The following table summarises the longitudinal speed of sound, volume per atom, Poisson's ratio and Debye temperature of 9 crystals that contain phosphorus, each calculated with PET-OMat-S as implemented in UPET.

```
crystal       structure  longitudinal speed of sound (km/s)  volume per atom (Å³)  Poisson's ratio  elastic Debye temperature (K)
ZnGeSbP      I2_12_12_1                                 4.4                 24.82            0.269                            282
Al3As2P            Imm2                                 6.3                 22.60            0.258                            420
Al2AsP               Pm                                 6.6                 22.16            0.258                            445
Li4P3C2N           Amm2                                 5.0                 20.77            0.372                            277
NaZnP      half-Heusler                                 4.5                 19.33            0.344                            272
Ti2SnP         P6_3/mmc                                 5.5                 18.13            0.294                            377
In6PN5               Cm                                 5.1                 17.56            0.315                            339
TaP              I4_1md                                 5.7                 15.93            0.262                            428
AlB3As2P2            Cm                                 7.7                 14.94            0.213                            620
```

In most cases, a higher Debye temperature goes together with a higher longitudinal speed of sound. ZnGeSbP is an exception to this trend: its Debye temperature is higher than that of Li4P3C2N (282 K against 277 K), yet its longitudinal speed of sound is lower (4.4 km/s against 5.0 km/s). The Debye temperature is highest for AlB3As2P2 (620 K) and lowest for NaZnP (272 K).